All values in the table were calculated with PBE using VASP 6.6.1. They cover the surface energy, work function and mean nearest-neighbour distance of 7 films with (11-20) faces.

```
crystal           crystal structure    film  surface energy (J/m²)  work function (eV)  mean nearest-neighbour distance (Å)
Ni2SeS(11-20)                 P-6m2   5.4 Å                  0.435                 5.0                                2.285
Al4CoRh(11-20)                 R-3m   6.1 Å                  1.428                 4.4                                2.419
Co2NiSi6(11-20)               P-3m1   7.6 Å                  1.581                 5.0                                2.314
ZrNbSi2(11-20)                 R-3m   7.4 Å                  1.825                 4.3                                2.543
Li2IrReO6(11-20)                R-3  10.3 Å                  1.162                 5.6                                1.894
Al3NiPt(11-20)                 P3m1   4.2 Å                  1.507                 4.6                                2.487
AgSnTeSe(11-20)                 R3m   6.3 Å                  0.318                 4.6                                2.757
```

A larger mean nearest-neighbour distance mostly goes with a smaller work function. AgSnTeSe(11-20) and Al4CoRh(11-20) do not follow this: AgSnTeSe(11-20) has the larger mean nearest-neighbour distance (2.757 Å against 2.419 Å), but its work function is larger (4.6 eV against 4.4 eV). The largest work function belongs to Li2IrReO6(11-20) and the smallest work function to ZrNbSi2(11-20).